The table lists the birefringence, maximum zone-centre phonon frequency without LO shift and mean nearest-neighbour distance of 6 crystals that contain fluorine, calculated with PBE in the unnamed plane-wave code. Values of mean atomic mass follow from each formula and are not outputs of the calculations.

```
crystal                   birefringence, extraordinary less ordinary index  max. phonon at Γ, no LO shift (cm⁻¹)  mean nearest-neighbour distance (Å)  mean atomic mass (u)
Li2TiF6 (P4_2/mnm)                                                   0.020                                 673.7                                1.926                    20
Rb2PtF6 (P-3m1)                                                     -0.039                                 550.4                                2.213                    53
KZnF3 (cubic perovskite)                                             0.000                                 376.0                                2.235                    32
CdPb2F6 (I4/mmm)                                                    -0.005                                 368.7                                2.329                    71
CaF2 (fluorite)                                                      0.000                                 305.8                                2.386                    26
SrClF (P4/nmm)                                                      -0.018                                 295.1                                2.721                    47
```

Most crystals with a higher birefringence show a lower mean atomic mass, although the pattern is not strict. Compare CdPb2F6 and Rb2PtF6: the birefringence is -0.005 for CdPb2F6 and -0.039 for Rb2PtF6, yet the mean atomic mass of CdPb2F6, 71 u, is higher than that of Rb2PtF6, 53 u. The highest birefringence in the table belongs to Li2TiF6 (0.020), the lowest to Rb2PtF6 (-0.039).